**Minimum direct gap, longitudinal speed of sound and elastic constant C44 of crystals of space group P4mm**

The table below lists the minimum direct gap, longitudinal speed of sound and elastic constant C44 of 10 crystals of space group P4mm, calculated with PBE in VASP. Whether each of these crystals can actually be prepared lies outside the scope of such calculations, and several of them are known only as hypothetical structures.

```json
[
  {"crystal": "K2Ca2BiAs", "minimum direct gap (eV)": 0.990, "longitudinal speed of sound (km/s)": 3.12, "C44 (GPa)": 6.10},
  {"crystal": "KNaLi2Se2", "minimum direct gap (eV)": 2.143, "longitudinal speed of sound (km/s)": 3.86, "C44 (GPa)": 12.68},
  {"crystal": "Ti2SnPbO6", "minimum direct gap (eV)": 2.176, "longitudinal speed of sound (km/s)": 4.24, "C44 (GPa)": 26.67},
  {"crystal": "Pb2BrClF2", "minimum direct gap (eV)": 3.025, "longitudinal speed of sound (km/s)": 2.79, "C44 (GPa)": 13.97},
  {"crystal": "CsRbICl", "minimum direct gap (eV)": 4.059, "longitudinal speed of sound (km/s)": 2.13, "C44 (GPa)": 2.58},
  {"crystal": "ScAl2GaN4", "minimum direct gap (eV)": 0.781, "longitudinal speed of sound (km/s)": 9.37, "C44 (GPa)": 205.16},
  {"crystal": "PbTiO3", "minimum direct gap (eV)": 2.884, "longitudinal speed of sound (km/s)": 4.01, "C44 (GPa)": 34.12},
  {"crystal": "K2Ca2SbAs", "minimum direct gap (eV)": 1.429, "longitudinal speed of sound (km/s)": 3.54, "C44 (GPa)": 6.57},
  {"crystal": "K2Na2PBr", "minimum direct gap (eV)": 0.239, "longitudinal speed of sound (km/s)": 3.48, "C44 (GPa)": 6.14},
  {"crystal": "Rb2Na2PBr", "minimum direct gap (eV)": 0.229, "longitudinal speed of sound (km/s)": 3.00, "C44 (GPa)": 5.79}
]
```

For most of the crystals, a higher elastic constant C44 goes together with a higher longitudinal speed of sound. Not all crystals follow this pattern. The elastic constant C44 is higher for Pb2BrClF2 (13.97 GPa) than for K2Na2PBr (6.14 GPa), whereas the longitudinal speed of sound of Pb2BrClF2 (2.79 km/s) is lower than that of K2Na2PBr (3.48 km/s). Among the crystals considered, ScAl2GaN4 has the highest longitudinal speed of sound (9.37 km/s) and CsRbICl the lowest (2.13 km/s).